# Computed formation energy, minimum direct gap and volume per atom in a set of crystals that contain lithium

This table holds calculated formation energy, minimum direct gap and volume per atom for 12 crystals that contain lithium. The method was HSE06, and the program VASP 6.6.1.

```json
[
  {"crystal": "Li2HgSiTe3S (Cm)", "formation energy (eV/atom)": -0.646, "minimum direct gap (eV)": 1.589, "volume per atom (Å³)": 27.8},
  {"crystal": "Li2AlGaSe4 (I-4)", "formation energy (eV/atom)": -1.149, "minimum direct gap (eV)": 3.625, "volume per atom (Å³)": 23.3},
  {"crystal": "LiN3 (C2/m)", "formation energy (eV/atom)": -0.091, "minimum direct gap (eV)": 5.561, "volume per atom (Å³)": 11.0},
  {"crystal": "Li2SiTe3 (Imm2)", "formation energy (eV/atom)": -0.612, "minimum direct gap (eV)": 0.924, "volume per atom (Å³)": 29.3},
  {"crystal": "Li8SiSnO8 (Amm2)", "formation energy (eV/atom)": -2.202, "minimum direct gap (eV)": 5.302, "volume per atom (Å³)": 9.7},
  {"crystal": "LiAsSe2 (R3m)", "formation energy (eV/atom)": -0.501, "minimum direct gap (eV)": 1.722, "volume per atom (Å³)": 20.9},
  {"crystal": "LiTaO2 (P6_3/mmc)", "formation energy (eV/atom)": -2.502, "minimum direct gap (eV)": 2.726, "volume per atom (Å³)": 9.4},
  {"crystal": "Li6Br3N (P-3m1)", "formation energy (eV/atom)": -1.192, "minimum direct gap (eV)": 3.111, "volume per atom (Å³)": 16.2},
  {"crystal": "Li3VO4 (I-42m)", "formation energy (eV/atom)": -2.469, "minimum direct gap (eV)": 5.902, "volume per atom (Å³)": 10.6},
  {"crystal": "Li2GeTe3 (Imm2)", "formation energy (eV/atom)": -0.597, "minimum direct gap (eV)": 0.744, "volume per atom (Å³)": 30.1},
  {"crystal": "LiInSe2 (R-3m)", "formation energy (eV/atom)": -0.926, "minimum direct gap (eV)": 1.929, "volume per atom (Å³)": 21.5},
  {"crystal": "Li8TiSnO8 (Amm2)", "formation energy (eV/atom)": -2.232, "minimum direct gap (eV)": 5.285, "volume per atom (Å³)": 10.2}
]
```

Among these crystals the formation energy is highest for LiN3 (-0.091 eV/atom) and lowest for LiTaO2 (-2.502 eV/atom). As a tendency, the crystals whose formation energy is higher also show a larger volume per atom. One departure from this concerns LiN3 and Li2HgSiTe3S. Although the formation energy of LiN3 is higher, at -0.091 eV/atom against -0.646 eV/atom, its volume per atom is smaller, at 11.0 Å³ against 27.8 Å³. The tendency is broken by Li8SiSnO8 and Li3VO4 as well. The formation energy is higher for Li8SiSnO8 (-2.202 eV/atom) than for Li3VO4 (-2.469 eV/atom), while the volume per atom of Li8SiSnO8 (9.7 Å³) is smaller than the volume per atom of Li3VO4 (10.6 Å³). For the 4 entries that contain oxygen, the mean formation energy comes to -2.351 eV/atom. The rest of the table averages -0.714 eV/atom.

Calculations of this kind do not show whether all of these crystals can be made, and some of them exist only on paper.